# Mean nearest-neighbour distance and density of states near the Fermi level of films with (111) faces

The table below gathers 9 films with (111) faces and gives their mean nearest-neighbour distance and density of states near the Fermi level, all calculated with RPBE in GPAW.

```
crystal      crystal structure                     film  mean nearest-neighbour distance (Å)  DOS within 0.2 eV of the Fermi level (states/eV per atom)
Pd2Ir3(111)                  –  11 Å, Pd at the surface                               2.7054                                                       1.08
Co(111)                    fcc                   10.1 Å                               2.4769                                                       1.11
Ir(111)                      –  11 Å, Ir at the surface                               2.7070                                                       1.17
Ir3Ru2(111)                  –  11 Å, Ru at the surface                               2.6664                                                       1.19
Au2Rh3(111)                  –  11 Å, Au at the surface                               2.6749                                                       1.20
Cu2Rh3(111)                  –  11 Å, Cu at the surface                               2.6712                                                       1.21
Rh2Ir3(111)                  –  11 Å, Rh at the surface                               2.7070                                                       1.36
Rh(111)                      –  11 Å, Rh at the surface                               2.6749                                                       1.59
Ni2Rh3(111)                  –  11 Å, Ni at the surface                               2.6067                                                       1.85
```

Close as Cu2Rh3(111) and Rh(111) are in mean nearest-neighbour distance (2.6712 Å and 2.6749 Å), they stand well apart in density of states near the Fermi level: 1.21 states/eV per atom for Cu2Rh3(111), 1.59 states/eV per atom for Rh(111). No consistent relation between the mean nearest-neighbour distance and the density of states near the Fermi level emerges from these values.